## Distance to the site's neighbours and change in volume per atom for a set of sodium-doped crystals

What follows is a table of 10 sodium-doped crystals with their distance to the site's neighbours and change in volume per atom, each value calculated with PET-OMAD-S in UPET.

```json
[
  {"crystal": "RuO2", "crystal structure": "P4_2/mnm", "defect": "Na-doped, cell of 24 atoms", "mean distance to neighbours (Å)": 2.19, "change in volume (%)": 2.912},
  {"crystal": "ZrFePdSi2", "crystal structure": "I-4m2", "defect": "Na-doped, cell of 25 atoms", "mean distance to neighbours (Å)": 3.05, "change in volume (%)": 1.106},
  {"crystal": "ZrTi2N3", "crystal structure": "I4/mmm", "defect": "Na-doped, cell of 30 atoms", "mean distance to neighbours (Å)": 2.27, "change in volume (%)": 0.886},
  {"crystal": "Au5Sn", "crystal structure": "R32", "defect": "Na-doped, cell of 24 atoms", "mean distance to neighbours (Å)": 2.95, "change in volume (%)": 0.547},
  {"crystal": "SrCl2", "crystal structure": "fluorite", "defect": "Na-doped, cell of 48 atoms", "mean distance to neighbours (Å)": 3.03, "change in volume (%)": 0.230},
  {"crystal": "Zr", "crystal structure": "hcp", "defect": "Na-doped, cell of 36 atoms", "mean distance to neighbours (Å)": 3.20, "change in volume (%)": 0.121},
  {"crystal": "ZrNi2", "crystal structure": "cubic Laves", "defect": "Na-doped, cell of 24 atoms", "mean distance to neighbours (Å)": 2.88, "change in volume (%)": -0.548},
  {"crystal": "LaHg", "crystal structure": "CsCl type", "defect": "Na-doped, cell of 32 atoms", "mean distance to neighbours (Å)": 3.30, "change in volume (%)": -0.686},
  {"crystal": "KH", "crystal structure": "rock salt", "defect": "Na-doped, cell of 32 atoms", "mean distance to neighbours (Å)": 2.65, "change in volume (%)": -2.089},
  {"crystal": "KHF2", "crystal structure": "I4/mcm", "defect": "Na-doped, cell of 32 atoms", "mean distance to neighbours (Å)": 2.58, "change in volume (%)": -3.136}
]
```

The distance to the site's neighbours and the change in volume per atom do not seem to be connected in any obvious way here.